The table lists 14 crystals with the cubic perovskite structure with their minimum direct gap, shear modulus and elastic constant C12, calculated with r2SCAN in VASP.

| crystal | minimum direct gap (eV) | shear modulus (GPa) | C12 (GPa) |
|---|---|---|---|
| CsSnI3 | 0.506 | 8.8 | 5.29 |
| CsGeCl3 | 0.986 | 17.1 | 14.32 |
| CsNbO3 | 1.701 | 122.6 | 98.00 |
| CsCdBr3 | 1.752 | 14.3 | 17.76 |
| BaSiO3 | 2.273 | 137.7 | 162.36 |
| CaSnO3 | 3.577 | 96.0 | 88.11 |
| LaAlO3 | 4.142 | 140.4 | 143.80 |
| SrHfO3 | 4.668 | 109.8 | 81.83 |
| CaTlF3 | 4.937 | 26.9 | 25.92 |
| CsCdF3 | 5.261 | 28.8 | 39.41 |
| KCaF3 | 7.249 | 28.1 | 18.70 |
| RbCaF3 | 7.517 | 29.8 | 21.49 |
| CsCaF3 | 8.006 | 31.3 | 26.42 |
| RbMgF3 | 8.507 | 51.0 | 49.26 |

Among these crystals, CsSnI3 has the smallest minimum direct gap, 0.506 eV, while that of RbMgF3 is largest, 8.507 eV. Sorting the crystals by shear modulus gives no clear pattern in their minimum direct gap. Along KCaF3 7.249 eV, RbCaF3 7.517 eV, CsCaF3 8.006 eV, where one element is replaced by the next in its group, the minimum direct gap grows step by step.